Crystals of space group P4mm: maximum atomic spin moments

Calculated maximum atomic spin moments are tabulated for 19 crystals of space group P4mm. Calculations were done with WC in FLEUR MaX-R8.1. The geometries used here come from an earlier relaxation with PBEsol. The mean atomic mass is not a calculated result. It follows from the formula. It is not shown by calculations of this kind that all these crystals can be made. Some have only been described on paper.

```
crystal	max. spin moment of an atom (μB)	mean atomic mass (u)
TiAlNiAg	0.3	60.4
InCoCu2	0.6	75.2
CoNiPtRu3	0.9	102.7
Zn2Fe3Co3C2	1.4	49.9
Cd2Fe3Co3C2	1.5	59.3
Co3Ni3Pt2	1.8	92.9
Co2NiPt	1.9	92.9
Co3Pd3Pt2	1.9	110.8
PrScZnAg	2.3	89.8
Mn3ZnAl5Cu3	2.3	46.3
MnZn2Al2Ni3	2.5	52.0
CdFeNiPb	2.6	108.5
Mn3Al5CdCu3	2.6	50.2
Fe7CoNi5Pt	2.6	67.0
MnFeCo3Ni3	2.6	58.0
Fe7CoNi5Pd	2.7	60.7
MnFe2Ni5Pt2	3.1	85.0
MnFeNiPt	3.3	91.1
EuIn2Si2	6.7	87.6
```

EuIn2Si2 has the largest maximum atomic spin moment in the table, at 6.7 μB. TiAlNiAg has the smallest, at 0.3 μB. The mean atomic mass and the maximum atomic spin moment vary independently of each other in this set, as far as can be seen.